Change in volume per atom, substitution energy and maximum gap near the Fermi level of nitrogen-doped crystals: calculated values

Below are 15 nitrogen-doped crystals. Their change in volume per atom, substitution energy and maximum gap near the Fermi level were computed at the LDA level with VASP.

```
crystal,crystal structure,defect,change in volume (%),substitution energy (eV),max. gap near the Fermi level (eV)
SrCaO2,R-3m,"N-doped, cell of 28 atoms",0.76,5.92,2.27
Al2CS,R3m,"N-doped, −2% biaxial strain in the (0001) plane, cell of 28 atoms",-0.56,-2.53,0.96
La3YO6,P3m1,"N-doped, cell of 30 atoms",0.57,5.65,3.07
TaNbO5,Pm,"N-doped, cell of 28 atoms",-0.34,5.49,0.99
CaHf2O5,Cmcm,"N-doped, cell of 32 atoms",0.63,5.97,3.86
HfSiC2,R3m,"N-doped, cell of 28 atoms",-0.73,-1.90,1.24
TiSi3C4,P3m1,"N-doped, cell of 32 atoms",-0.51,-2.08,1.01
MgZn4CdO6,P3m1,"N-doped, cell of 36 atoms",0.00,4.87,0.46
Cu2O,Pn-3m,"N-doped, cell of 24 atoms",-0.38,2.49,0.69
SiC,P3m1,"N-doped, cell of 40 atoms",-0.55,-0.89,1.47
Na2SiO3,Cmc2_1,"N-doped, cell of 36 atoms",0.88,5.22,3.22
Rb3TaO8,I-42m,"N-doped, cell of 24 atoms",0.96,2.98,1.75
ZrHfTi2O8,Cmm2,"N-doped, cell of 24 atoms",0.85,5.62,2.00
MgSiO3,C2/m,"N-doped, cell of 30 atoms",1.12,5.93,3.65
Zr3HfO8,Pmm2,"N-doped, cell of 24 atoms",0.61,5.82,2.77
```

For N-doped CaHf2O5 the substitution energy is 5.97 eV, the highest value in the table. For N-doped Al2CS it is -2.53 eV, the lowest value. Next we compare the substitution energy with the maximum gap near the Fermi level. Crystals with a higher substitution energy mostly have a larger maximum gap near the Fermi level as well. An exception to the trend: N-doped MgZn4CdO6 has a higher substitution energy than N-doped HfSiC2 (4.87 eV against -1.90 eV), but a smaller maximum gap near the Fermi level (0.46 eV against 1.24 eV). Consider only the 4 crystals that contain carbon. Their mean substitution energy comes to -1.85 eV. The remaining crystals give a mean of 5.09 eV.

The defects have no net charge. Atoms removed or added are exchanged with the pure elements.